## Formation energy, density and mean nearest-neighbour distance in crystals of three elements

Below are formation energy, density and mean nearest-neighbour distance for 19 crystals of three elements. The values come from revPBE calculations run in SIESTA 5.4.2.

| crystal | structure | formation energy (eV/atom) | density (g/cm³) | mean nearest-neighbour distance (Å) |
|---|---|---|---|---|
| YAlO3 | P6_3/mmc | -3.1277 | 4.5 | 1.96 |
| MgZnF4 | Cmmm | -2.9415 | 3.7 | 2.07 |
| CaTi2O4 | Cmcm | -2.8986 | 4.2 | 2.07 |
| Zr3Ti2N5 | Immm | -1.7915 | 6.4 | 2.20 |
| Mn4ZnO8 | C2/m | -1.6560 | 4.5 | 1.96 |
| Mn4CdO8 | C2/m | -1.6251 | 4.6 | 1.97 |
| TaNb3N4 | Imm2 | -1.2151 | 9.7 | 2.24 |
| Cd3HgO4 | Pm-3m | -0.8038 | 8.7 | 2.43 |
| HfP2S6 | Fdd2 | -0.7499 | 2.8 | 2.11 |
| Pd4Si3Ge | Pm | -0.4614 | 7.7 | 2.50 |
| Al2NiCu | P4/mmm | -0.4582 | 5.7 | 2.53 |
| SrAg4Sb2 | R-3m | -0.3346 | 7.2 | 2.97 |
| Ni4RuSi10 | R-3m | -0.2907 | 4.9 | 2.38 |
| MgSc2C2 | P-3m1 | -0.1706 | 3.3 | 2.38 |
| TaNbP2 | P3m1 | -0.1538 | 7.0 | 2.43 |
| LuInSn | Imma | -0.1400 | 8.3 | 3.17 |
| InAu6Sn | P4/mmm | -0.0556 | 14.8 | 3.02 |
| V4HCl | P-1 | 0.0977 | 5.3 | 2.19 |
| VGaC2 | P6_3mc | 0.3716 | 4.8 | 1.93 |

LuInSn has the largest mean nearest-neighbour distance in the table, 3.17 Å. VGaC2 has the smallest, 1.93 Å. Crystals with a higher density mostly have a larger mean nearest-neighbour distance as well. The tendency does not always hold. For TaNb3N4, the density is higher than for Al2NiCu (9.7 g/cm³ against 5.7 g/cm³), and still its mean nearest-neighbour distance is smaller (2.24 Å against 2.53 Å). Likewise, VGaC2 does not follow the rule when set against HfP2S6. Its density is higher (4.8 g/cm³ against 2.8 g/cm³), but its mean nearest-neighbour distance is smaller (1.93 Å against 2.11 Å).